Using PBE in GPAW 26.7.0, the electron affinity and band gap were calculated for 9 films that contain germanium, and these values make up the table below. The geometries were not relaxed as part of these calculations, but had been relaxed beforehand with r2SCAN.

| crystal | crystal structure | film | electron affinity (eV) | band gap (eV) |
|---|---|---|---|---|
| SiGe(11-20) | P-6m2 | 9.8 Å, H-capped | 3.33 | 1.25 |
| MgGeN2(11-20) | R3m | 9.6 Å | 4.06 | 0.77 |
| SiGe3(11-20) | R3m | 9.9 Å, H-capped | 3.25 | 1.05 |
| GeO2(101) | rutile | 7.3 Å | 4.84 | 2.19 |
| Si3Ge(11-20) | R3m | 7.8 Å, H-capped | 3.46 | 1.19 |
| Si2Ge(010) | Imm2 | 11.7 Å, H-capped | 3.40 | 1.04 |
| ZrGeO4(010) | Cmmm | 13.4 Å | 6.00 | 1.29 |
| GeSnTe2(010) | Cm | 12.9 Å | 4.04 | 0.66 |
| Tl2CdGeTe4(100) | I-42m | 12.5 Å | 4.45 | 0.82 |

In this table, the electron affinity and the band gap do not seem to be related in any clear way.